## Computed mean nearest-neighbour distance, density and formation energy of selected crystals of space group Cmmm

Calculated values of mean nearest-neighbour distance, density and formation energy for 7 crystals of space group Cmmm follow. Method: SCAN. Program: VASP. The mean atomic mass requires no calculation beyond the formula.

```
crystal   mean nearest-neighbour distance (Å)  density (g/cm³)  mean atomic mass (u)  formation energy (eV/atom)
AlWSe4                                  2.471              6.6                 87.78                      -0.304
CaMgC4                                  1.607              2.1                 18.74                       0.067
TiCO4                                   1.703              4.2                 20.65                      -1.135
TiSiO4                                  1.819              4.3                 23.32                      -3.112
ZrHfSe4                                 2.627              6.2                 97.60                      -1.359
Rb2PbPBr                                3.039              4.2                 97.80                      -0.711
TiGeO4                                  1.908              5.2                 30.75                      -2.637
```

Ordering the crystals by the mean atomic mass and by the mean nearest-neighbour distance gives the same sequence. For Rb2PbPBr the mean nearest-neighbour distance is 3.039 Å, the largest mean nearest-neighbour distance listed. For CaMgC4 it is 1.607 Å, the smallest mean nearest-neighbour distance listed.